Below are calculated values of the Poisson's ratio, mean nearest-neighbour distance and density for 9 crystals that contain barium, obtained with r2SCAN+D3(BJ)-ATM in the unnamed code.

| crystal | structure | Poisson's ratio | mean nearest-neighbour distance (Å) | density (g/cm³) |
|---|---|---|---|---|
| BaLiAgGeSe4 | I-4 | 0.31 | 2.55 | 5.15 |
| Ba2AlSbO6 | P4/mmm | 0.21 | 2.12 | 6.76 |
| BaAg2GeSe4 | I222 | 0.32 | 2.55 | 5.80 |
| KBa4Bi3O | I4/mcm | 0.23 | 2.91 | 6.03 |
| BaLi2GeSe4 | I-42m | 0.27 | 2.54 | 4.41 |
| KBa4Sb3O | I4/mcm | 0.23 | 2.86 | 4.96 |
| Ba2TaAlO6 | P4/mmm | 0.22 | 2.13 | 7.52 |
| Ba2NbAlO6 | P4/mmm | 0.23 | 2.13 | 6.37 |
| KBa4P3O | I4/mcm | 0.25 | 2.66 | 4.42 |

The Poisson's ratio is highest for BaAg2GeSe4 (0.32) and lowest for Ba2AlSbO6 (0.21). As a rule, though not in every case, the crystals with a higher density are those with a lower Poisson's ratio. BaAg2GeSe4 and KBa4P3O run against this tendency. Although the density of BaAg2GeSe4 is higher, 5.80 g/cm³ as against 4.42 g/cm³, its Poisson's ratio (0.32) is higher than that of KBa4P3O (0.25).